For 10 point defects in crystals that contain iridium we calculated the density of states near the Fermi level and change in volume per atom with r2SCAN, using VASP. The results are collected in the table below.

```
crystal,crystal structure,defect,DOS within 0.4 eV of the Fermi level (states/eV per atom),change in volume (%)
Ir3RuO8,Cmmm,"In-doped, cell of 24 atoms",0.5,2.4
BaIr2P2,I4/mmm,25% As,0.4,2.1
Ir3W,P6_3/mmc,25% Ta,0.5,0.6
Ti3Ir2W3,Pmm2,8.33% Ta,0.7,0.4
PtIrMo6,Pm-3,"Au-doped, cell of 32 atoms",1.0,0.4
Hf2Ir,I4/mcm,25% Ag,1.0,0.3
IrMo3,Pm-3n,12.5% Pt,1.1,0.1
PtIr7,Cmmm,"Ga-doped, cell of 32 atoms",1.0,-0.2
IrRu3,P-3m1,12.5% Fe,0.8,-0.4
Al4RhIr,P4/mmm,"Ni-doped, cell of 24 atoms",0.3,-1.0
```

The highest density of states near the Fermi level in the table belongs to IrMo3 with 12.5% Pt, and the lowest density of states near the Fermi level belongs to Ni-doped Al4RhIr. Comparing the change in volume per atom column with the density of states near the Fermi level column, we find no clear pattern between the two.